### Formation energy, lattice parameter a and band gap across crystals of space group P-43m that contain sulfur

These are calculated values, not measured ones: formation energy, lattice parameter a and band gap for 8 crystals of space group P-43m that contain sulfur, computed with r2SCAN using GPAW.

| crystal | formation energy (eV/atom) | a (Å) | band gap (eV) |
|---|---|---|---|
| NbCu3S4 | -0.742 | 5.50 | 1.8 |
| VCu3S4 | -0.733 | 5.40 | 1.2 |
| Na3TaS4 | -1.310 | 6.89 | 3.6 |
| Na3NbS4 | -1.281 | 6.89 | 3.2 |
| TaCu3S4 | -0.744 | 5.51 | 2.1 |
| Zr3HfS8 | -1.607 | 6.27 | 1.3 |
| Cu3SbS4 | -0.327 | 5.60 | 0.0 |
| Na3AsS4 | -0.893 | 6.84 | 3.1 |

There is a tendency for the lattice parameter a to be larger where the band gap is larger. NbCu3S4 and Cu3SbS4 go against this: the band gap of NbCu3S4 is larger (1.8 eV against 0.0 eV), yet its lattice parameter a is smaller (5.50 Å against 5.60 Å). The same happens with TaCu3S4 and Zr3HfS8. Although TaCu3S4 has the larger band gap, 2.1 eV against 1.3 eV, its lattice parameter a of 5.51 Å is smaller than that of Zr3HfS8, which is 6.27 Å. For VCu3S4 5.40 Å, NbCu3S4 5.50 Å, TaCu3S4 5.51 Å, where only one element moves down the group, the lattice parameter a goes up each time.